Computed density, effective hole mass and mean nearest-neighbour distance of crystals that contain tin

This file holds density, effective hole mass and mean nearest-neighbour distance for 6 crystals that contain tin. The values come from r2SCAN calculations run in GPAW.

| crystal | structure | density (g/cm³) | hole mass (mₑ) | mean nearest-neighbour distance (Å) |
|---|---|---|---|---|
| Sr2SnO4 | I4/mmm | 5.73 | 1.41 | 2.15 |
| Si7SnC8 | P3m1 | 3.86 | 0.60 | 1.90 |
| ScTaSn2O6 | Fm-3m | 6.99 | 0.41 | 2.16 |
| GeSn6C5 | P31m | 6.62 | 0.17 | 2.22 |
| Cs2SnPbBr6 | Fm-3m | 4.38 | 0.11 | 3.17 |
| SiGeSn2 | P-4m2 | 5.04 | 0.05 | 2.62 |

The table shows a trend. Where the effective hole mass is larger, the mean nearest-neighbour distance is mostly smaller. Sr2SnO4 is an exception. Its effective hole mass is larger than that of Si7SnC8 (1.41 mₑ against 0.60 mₑ). Yet its mean nearest-neighbour distance is larger: 2.15 Å against 1.90 Å. The largest mean nearest-neighbour distance belongs to Cs2SnPbBr6 (3.17 Å). The smallest mean nearest-neighbour distance belongs to Si7SnC8 (1.90 Å).